Listed below are 9 crystals of space group R-3m with their net spin moment per atom and Fermi velocity, calculated in VASP 6.6.1 at the SCAN level. All calculations start from structures relaxed earlier with PBEsol. Unlike the other columns, the mean atomic mass comes directly from the formula.

```
crystal	mean atomic mass (u)	net moment per atom (μB)	mean Fermi velocity (×10⁵ m/s)
FeCoPt2	126.23	1.36	4.11
GdScTe2	114.35	1.78	4.64
CoMo	77.44	0.76	5.33
TaCrC2	64.24	0.56	5.24
NiPt	126.89	0.58	7.51
Eu2TeS	115.90	3.50	1.64
FeNi	57.27	1.74	3.84
FePd	81.13	1.65	4.21
FeAu	126.41	1.54	4.28
```

The net spin moment per atom is largest for Eu2TeS, at 3.50 μB, and smallest for TaCrC2, at 0.56 μB. In most cases, a higher Fermi velocity goes with a smaller net spin moment per atom. GdScTe2 and FeCoPt2 depart from this tendency. The Fermi velocity of GdScTe2 is higher (4.64 ×10⁵ m/s against 4.11 ×10⁵ m/s), but its net spin moment per atom is larger (1.78 μB against 1.36 μB).